# Calculated density of states near the Fermi level, volume per atom and density for crystals that contain nitrogen

Below are density of states near the Fermi level, volume per atom and density of 19 crystals that contain nitrogen. All values were calculated in SIESTA with PBE.

<table>
<tr><th>crystal</th><th>structure</th><th>DOS within 0.2 eV of the Fermi level (states/eV per atom)</th><th>volume per atom (Å³)</th><th>density (g/cm³)</th></tr>
<tr><td>BSi2N</td><td>Pmm2</td><td>0.179</td><td>11.185</td><td>3.0</td></tr>
<tr><td>Al4As3N</td><td>Amm2</td><td>0.112</td><td>19.926</td><td>3.6</td></tr>
<tr><td>Sr2N</td><td>R-3m</td><td>0.293</td><td>28.986</td><td>3.6</td></tr>
<tr><td>Al3AsN2</td><td>P3m1</td><td>0.176</td><td>14.058</td><td>3.6</td></tr>
<tr><td>Sc3Te3N</td><td>P-62m</td><td>0.076</td><td>25.060</td><td>5.0</td></tr>
<tr><td>La3AlN</td><td>Pm-3m</td><td>0.518</td><td>26.919</td><td>5.6</td></tr>
<tr><td>TiMoN</td><td>Cmmm</td><td>0.784</td><td>12.411</td><td>7.0</td></tr>
<tr><td>TiMoN2</td><td>P4/mmm</td><td>0.609</td><td>9.951</td><td>7.2</td></tr>
<tr><td>HfTi3N4</td><td>C2/m</td><td>0.422</td><td>10.272</td><td>7.6</td></tr>
<tr><td>Zr2NbRuN4</td><td>Cmmm</td><td>0.769</td><td>11.412</td><td>7.9</td></tr>
<tr><td>Nb2N</td><td>CdI2 type</td><td>0.404</td><td>13.837</td><td>8.0</td></tr>
<tr><td>Zr3HfC2N2</td><td>Cm</td><td>0.257</td><td>12.556</td><td>8.3</td></tr>
<tr><td>Zr2HfTiN4</td><td>P4mm</td><td>0.377</td><td>11.557</td><td>8.3</td></tr>
<tr><td>Zr2HfNbN4</td><td>Cmmm</td><td>0.375</td><td>11.775</td><td>9.0</td></tr>
<tr><td>TaVN2</td><td>Amm2</td><td>0.102</td><td>9.938</td><td>10.9</td></tr>
<tr><td>TaCrN2</td><td>Pmm2</td><td>0.479</td><td>9.626</td><td>11.3</td></tr>
<tr><td>ZrHf3N4</td><td>R-3m</td><td>0.291</td><td>11.915</td><td>11.9</td></tr>
<tr><td>TiW2CN2</td><td>P-6m2</td><td>0.248</td><td>10.244</td><td>12.3</td></tr>
<tr><td>Ta5WN3</td><td>Cm</td><td>0.466</td><td>13.306</td><td>15.7</td></tr>
</table>

Density of states near the Fermi level and volume per atom show no clear relation in this table. Of all entries, TiMoN has the highest density of states near the Fermi level and Sc3Te3N the lowest density of states near the Fermi level, at 0.784 states/eV per atom and 0.076 states/eV per atom. The density of states near the Fermi level hardly separates Sr2N (0.293 states/eV per atom) from ZrHf3N4 (0.291 states/eV per atom), while the volume per atom does, at 28.986 Å³ and 11.915 Å³.